### Minimum direct gaps for a set of crystals of two elements

This table gives the minimum direct gaps of 9 crystals of two elements. The figures were calculated, using LDA within Quantum ESPRESSO 7.5. The geometries used here come from an earlier relaxation with r2SCAN+D3(BJ). Unlike the other columns, the mean atomic mass is fixed by the formula and was not computed.

\begin{tabular}{lrrr}
\hline
crystal & structure & mean atomic mass (u) & minimum direct gap (eV) \\
\hline
Se5S & P1 & 71.15 & 1.127 \\
ZrF4 & Ccce & 33.44 & 5.537 \\
ZrSe3 & P2\_1/m & 82.03 & 0.564 \\
ZnSe & wurtzite & 72.18 & 1.133 \\
ZnSe & P4/nmm & 72.18 & 1.467 \\
RuO4 & C2/c & 33.01 & 2.449 \\
CF4 & C2/c & 17.60 & 9.249 \\
Tl2O & R-3m & 141.59 & 0.554 \\
CrO3 & Ama2 & 25.00 & 1.857 \\
\hline
\end{tabular}

The mean atomic mass and the minimum direct gap tend to move in opposite directions: a higher mean atomic mass mostly goes with a smaller minimum direct gap. Compare ZrF4 with CrO3. The mean atomic mass is 33.44 u for ZrF4 and 25.00 u for CrO3, so ZrF4 has the higher mean atomic mass, but its minimum direct gap is larger: 5.537 eV against 1.857 eV.

The mean minimum direct gap is 1.073 eV among the 4 crystals that contain selenium and 3.929 eV among those that do not. The minimum direct gap ranges from 0.554 eV for Tl2O up to 9.249 eV for CF4.